The maximum atomic spin moment and density of states near the Fermi level tabulated here were calculated for 14 point defects in crystals that contain iron. The calculations used PBE and were run in FLEUR.

```
crystal      crystal structure    defect  max. spin moment of an atom (μB)  DOS within 0.4 eV of the Fermi level (states/eV per atom)
FePd4                     R-3m    25% Cr                              3.05                                                        1.3
FeCo2Ni                   Cmmm    25% Al                              2.58                                                        1.1
ZnFe2Co                 P4/mmm    25% Cr                              2.52                                                        1.1
LuFe2              cubic Laves    25% Cu                              1.95                                                        1.0
Fe2CoNi                   Pmmm    25% Pt                              2.69                                                        1.0
Fe2P                    P4/nmm    25% Mn                              2.81                                                        1.0
Fe2Ni3Pt3                 P4mm  16.7% Cu                              3.14                                                        0.9
Fe4Co3Ni                P4/mmm  16.7% Cu                              2.79                                                        0.9
Fe3Ni2                  P4/mmm    25% Pt                              2.76                                                        0.8
MnFe2Co2Ni7               Pmmm  14.3% Cu                              3.23                                                        0.8
Fe2CoPd                 P4/mmm    25% Cu                              2.87                                                        0.8
Fe2NiPt                   Cmmm  12.5% Co                              2.82                                                        0.8
FeB                       Pnma    25% Co                              1.30                                                        0.7
FeNiB2                  Pmc2_1     25% S                              1.52                                                        0.6
```

The maximum atomic spin moment and the density of states near the Fermi level do not appear to be related in any consistent way here. The largest maximum atomic spin moment in the table belongs to MnFe2Co2Ni7 with 14.3% Cu (3.23 μB). The smallest maximum atomic spin moment belongs to FeB with 25% Co (1.30 μB).